## Log entry, films that contain molybdenum: work function and density of states near the Fermi level

The table below lists the work function and density of states near the Fermi level of 10 films that contain molybdenum, all calculated with PBE in CP2K 2026.2. The crystal structures were relaxed beforehand with PBEsol, not with the method used for these values.

| crystal | crystal structure | film | work function (eV) | DOS within 0.2 eV of the Fermi level (states/eV per atom) |
|---|---|---|---|---|
| Ta3Mo9C4N8(10-10) | – | 7 Å, C at the surface | 4.82 | 0.52 |
| MoP2(010) | Cmc2_1 | 11.2 Å | 4.91 | 0.25 |
| VWMoSi6(100) | Fmm2 | 4.5 Å | 4.59 | 0.66 |
| MoGe2(001) | Pnma | 4.3 Å | 4.14 | 0.80 |
| WMoN(110) | I4_1md | 4.5 Å | 4.15 | 0.96 |
| MoP(11-20) | WC type | 11.2 Å | 4.68 | 0.71 |
| TaWMo(100) | Fmm2 | 6.4 Å | 3.98 | 1.32 |
| Ta2Nb2Mo2C3(001) | C2/m | 14.0 Å | 4.57 | 0.51 |
| MoP4(001) | C2/c | 5.4 Å | 5.00 | 0.35 |
| NbMoB4(11-20) | P6/mmm | 6.2 Å | 5.12 | 0.25 |

If you sort by work function, you will see the density of states near the Fermi level fall as the work function rises for most of the crystals, though not for every one. Take MoP(11-20) (work function 4.68 eV, density of states near the Fermi level 0.71 states/eV per atom) and Ta2Nb2Mo2C3(001) (work function 4.57 eV, density of states near the Fermi level 0.51 states/eV per atom). The first has the larger work function, but its density of states near the Fermi level is higher, which goes against the trend. The mean density of states near the Fermi level is 0.98 states/eV per atom among the 3 crystals that contain tungsten and 0.48 states/eV per atom among the rest.